Crystals of two elements: Fermi velocity and density of states near the Fermi level

This table covers 13 crystals of two elements. The columns give Fermi velocity and density of states near the Fermi level, calculated with LDA (VWN) in FLEUR. These calculations start from structures relaxed with another method, rev-vdW-DF2. The mean atomic mass is not a calculated result. It follows from the formula.

```
crystal  structure  mean atomic mass (u)  mean Fermi velocity (×10⁵ m/s)  DOS within 0.2 eV of the Fermi level (states/eV per atom)
MoTe2    CdI2 type                117.05                             3.3                                                      0.388
TaSe2    CdI2 type                112.96                             5.3                                                      0.518
PdBr2         R-3m                 88.74                             2.4                                                      1.602
TaS2          R-3m                 81.69                             5.2                                                      0.499
GeSe2    CdI2 type                 76.86                             3.4                                                      0.342
CrSe2    CdI2 type                 69.98                             3.4                                                      0.617
VSe2     CdI2 type                 69.63                             3.0                                                      0.809
NbS2          R-3m                 52.34                             4.4                                                      0.587
CuO       wurtzite                 39.77                             2.2                                                      1.152
CuO         P4/nmm                 39.77                             4.8                                                      0.494
VS2      CdI2 type                 38.35                             3.2                                                      0.714
VS2           R-3m                 38.35                             3.1                                                      0.721
BN         WC type                 12.41                             8.6                                                      0.218
```

Crystals with a higher density of states near the Fermi level mostly have a lower Fermi velocity. TaSe2 and GeSe2 break the trend. The density of states near the Fermi level is higher for TaSe2 (0.518 states/eV per atom) than for GeSe2 (0.342 states/eV per atom). The Fermi velocity is higher for TaSe2 (5.3 ×10⁵ m/s) than for GeSe2 (3.4 ×10⁵ m/s). Going down the group, the density of states near the Fermi level falls steadily: VS2 (R-3m) 0.721 states/eV per atom, NbS2 0.587 states/eV per atom, TaS2 0.499 states/eV per atom. PdBr2 has the highest density of states near the Fermi level in the table, 1.602 states/eV per atom. The lowest density of states near the Fermi level belongs to BN, with 0.218 states/eV per atom.